## Density and volume per atom of crystals of space group Fd-3m

For 12 crystals of space group Fd-3m, the table gives the density and volume per atom as calculated with PBE in the unnamed code. Unlike the other columns, the mean atomic mass is not calculated but taken from the formula.

| crystal | mean atomic mass (u) | density (g/cm³) | volume per atom (Å³) |
|---|---|---|---|
| Ga3O4 | 39 | 5.70 | 11.36 |
| AgB | 59 | 7.46 | 13.21 |
| MgF2 | 21 | 1.26 | 27.33 |
| LiRu | 54 | 7.04 | 12.74 |
| SnTe3 | 125 | 3.10 | 67.22 |
| Nb2B5 | 34 | 4.70 | 12.11 |
| Ca2Ag2O | 62 | 4.01 | 25.82 |
| Si3P4 | 30 | 2.85 | 17.31 |
| RePb | 197 | 16.33 | 20.00 |
| RbIr | 139 | 9.53 | 24.20 |
| Ta | 181 | 15.92 | 18.87 |
| PtGe | 134 | 13.29 | 16.72 |

- RePb has the highest density in the table, 16.33 g/cm³, and MgF2 the lowest, 1.26 g/cm³.
- In most cases, a crystal with a higher density also has a higher mean atomic mass.
- Ga3O4 goes against this tendency. Its density is higher than that of SnTe3 (5.70 g/cm³ against 3.10 g/cm³), yet its mean atomic mass, 39 u, is lower than the 125 u of SnTe3.
- The volume per atom of SnTe3 is 67.22 Å³, compared with 11.36 Å³ for Ga3O4. That is why SnTe3 ends up less dense even with its heavier atoms, because density is mean atomic mass divided by volume per atom.